### Calculated outward shift of the neighbours and maximum gap near the Fermi level of point defects in crystals that contain tungsten

The outward shift of the neighbours and maximum gap near the Fermi level of 9 point defects in crystals that contain tungsten are collected here. Each value is the result of a calculation with PBE+D3(BJ) in VASP 6.6.1.

```json
[
  {"crystal": "WMoSe2S2", "crystal structure": "P-6m2", "defect": "Se vacancy, cell of 23 atoms", "mean outward shift of neighbours (Å)": -0.050, "max. gap near the Fermi level (eV)": 0.353},
  {"crystal": "W3MoTe2Se6", "crystal structure": "P3m1", "defect": "Se-on-Te antisite (site 1 of 2), cell of 36 atoms", "mean outward shift of neighbours (Å)": -0.042, "max. gap near the Fermi level (eV)": 0.390},
  {"crystal": "W4SeS7", "crystal structure": "P3m1", "defect": "S vacancy (site 5 of 7), cell of 47 atoms", "mean outward shift of neighbours (Å)": -0.046, "max. gap near the Fermi level (eV)": 0.449},
  {"crystal": "W3MoSe8", "crystal structure": "Pmm2", "defect": "Se vacancy (site 3 of 4), cell of 23 atoms", "mean outward shift of neighbours (Å)": -0.079, "max. gap near the Fermi level (eV)": 0.547},
  {"crystal": "W5Se4S6", "crystal structure": "Cm", "defect": "S vacancy (site 5 of 6), cell of 29 atoms", "mean outward shift of neighbours (Å)": -0.036, "max. gap near the Fermi level (eV)": 0.577},
  {"crystal": "W2Mo2TeSe7", "crystal structure": "P3m1", "defect": "W-on-Mo antisite (site 1 of 2), cell of 36 atoms", "mean outward shift of neighbours (Å)": 0.002, "max. gap near the Fermi level (eV)": 0.623},
  {"crystal": "WMoTeSe3", "crystal structure": "P3m1", "defect": "Mo-on-W antisite, cell of 24 atoms", "mean outward shift of neighbours (Å)": -0.002, "max. gap near the Fermi level (eV)": 0.639},
  {"crystal": "W3MoSe4S4", "crystal structure": "P3m1", "defect": "S-on-Se antisite (site 3 of 4), cell of 36 atoms", "mean outward shift of neighbours (Å)": -0.033, "max. gap near the Fermi level (eV)": 0.742},
  {"crystal": "WMo3S8", "crystal structure": "Pmm2", "defect": "W-on-Mo antisite (site 1 of 3), cell of 24 atoms", "mean outward shift of neighbours (Å)": 0.002, "max. gap near the Fermi level (eV)": 0.799}
]
```

At one end of the maximum gap near the Fermi level column stands the W-on-Mo antisite in WMo3S8 with 0.799 eV. At the other end stands the Se vacancy in WMoSe2S2 with 0.353 eV. Crystals with a larger outward shift of the neighbours tend to have a larger maximum gap near the Fermi level as well. Not every crystal fits. The Se-on-Te antisite in W3MoTe2Se6 has the larger outward shift of the neighbours (-0.042 Å, against -0.079 Å for the Se vacancy in W3MoSe8) but the smaller maximum gap near the Fermi level (0.390 eV, against 0.547 eV). The W-on-Mo antisite in W2Mo2TeSe7 and the S-on-Se antisite in W3MoSe4S4 also go against the tendency. The W-on-Mo antisite in W2Mo2TeSe7 has the larger outward shift of the neighbours (0.002 Å against -0.033 Å), yet its maximum gap near the Fermi level is smaller than that of the S-on-Se antisite in W3MoSe4S4: 0.623 eV against 0.742 eV.